## Crystals of space group C2/m that contain selenium: mean nearest-neighbour distance and formation energy

Take 11 crystals of space group C2/m that contain selenium. Their mean nearest-neighbour distance and formation energy, as listed below, were obtained from r2SCAN calculations in the unnamed code.

```
crystal      mean nearest-neighbour distance (Å)  formation energy (eV/atom)
Y2Si2Se7                                    2.36                       -1.08
Ta2Se5                                      2.41                       -0.53
Nb2Se5                                      2.42                       -0.55
HfCu2Se3                                    2.44                       -0.86
Zn2SeS                                      2.53                       -0.60
GaInSe3                                     2.56                       -0.54
Mg5SeS4                                     2.59                       -1.64
Zn2Pb3Te4Se                                 2.73                       -0.43
Zn6Te5Se                                    2.74                       -0.27
GeSn2Se4                                    2.76                       -0.29
HgSn5Se6                                    2.95                       -0.36
```

In the table, HgSn5Se6 has the largest mean nearest-neighbour distance. That value is 2.95 Å. At the other end sits Y2Si2Se7, with 2.36 Å. Now compare the formation energy with the mean nearest-neighbour distance. Crystals whose formation energy is higher mostly have a larger mean nearest-neighbour distance too. This is a tendency, not a strict rule. Compare Ta2Se5 with Mg5SeS4. The formation energy is -0.53 eV/atom for Ta2Se5 and -1.64 eV/atom for Mg5SeS4. The mean nearest-neighbour distance is 2.41 Å for Ta2Se5 and 2.59 Å for Mg5SeS4. So here the trend breaks, since the mean nearest-neighbour distance of Ta2Se5 is smaller.